This table holds maximum gap near the Fermi level and distance to the site's neighbours for 9 point defects in crystals that contain magnesium. The calculations used PBE+D3 as implemented in SIESTA.

```
crystal,crystal structure,defect,max. gap near the Fermi level (eV),mean distance to neighbours (Å)
MgCdI2Br2,Pmm2,25% Te,1.8,2.8048
MgZn4O5,I-4m2,10% Cl,1.2,2.4250
Mg2Hg2SeS3,P3m1,25% Al,0.4,2.4202
MgZnO2,Cm,"25% La, −2% biaxial strain in the (10-10) plane",1.2,2.2866
MgSiN2,R-3m,"Au-doped, cell of 28 atoms",2.4,2.2838
MgZn5O6,P3m1,5.56% N,1.1,2.0218
Mg2Zn3O5,R3m,6.67% N,1.0,1.9677
Mg6ZnSnO8,C2/m,16.7% Al,1.4,1.9441
MgZn3O4,I-42m,"Ga-doped, cell of 32 atoms",1.3,1.9274
```

We see no clear link between the distance to the site's neighbours and the maximum gap near the Fermi level here. Crystals that contain oxygen (6 of them) average 2.0954 Å in distance to the site's neighbours, the rest 2.5029 Å.